## Crystals that contain phosphorus and their elastic constant C44, estimated Vickers hardness, transverse speed of sound and minimum optical phonon frequency

We calculated the elastic constant C44, estimated Vickers hardness, transverse speed of sound and minimum optical phonon frequency of 9 crystals that contain phosphorus at the PBEsol+D3(BJ) level with SIESTA. The values are listed in the table below.

| crystal | structure | C44 (GPa) | estimated Vickers hardness (GPa) | transverse speed of sound (km/s) | min. optical phonon at Γ (cm⁻¹) |
|---|---|---|---|---|---|
| AlIn5P6 | P3m1 | 26.91 | 5.0 | 2.70 | 33.89 |
| InP | wurtzite | 25.99 | 4.8 | 2.56 | 47.41 |
| Ga2AsP | P3m1 | 36.92 | 7.0 | 3.11 | 58.39 |
| In3BP4 | P-43m | 52.99 | 6.2 | 2.93 | 66.10 |
| GaP | wurtzite | 40.97 | 7.7 | 3.50 | 69.31 |
| Al5As2P3 | I-4m2 | 55.97 | 6.5 | 3.80 | 76.93 |
| Al3P2N | P3m1 | 41.15 | 7.4 | 4.33 | 82.78 |
| AlGaPN | R3m | 48.27 | 8.6 | 3.80 | 111.98 |
| Al2PN | P3m1 | 45.99 | 8.1 | 4.40 | 139.55 |

The minimum optical phonon frequency and the transverse speed of sound are positively correlated in this set, in that a higher minimum optical phonon frequency usually goes together with a higher transverse speed of sound. The trend does not hold for InP and AlIn5P6. The minimum optical phonon frequency is higher for InP (47.41 cm⁻¹) than for AlIn5P6 (33.89 cm⁻¹), but the transverse speed of sound of InP, 2.56 km/s, is lower than the 2.70 km/s of AlIn5P6.

Al2PN shows the highest transverse speed of sound of all entries, 4.40 km/s. At the other end of the range lies InP, with 2.56 km/s. Of the crystals listed, 3 contain indium. Their transverse speed of sound averages 2.73 km/s, whereas the remaining crystals average 3.82 km/s.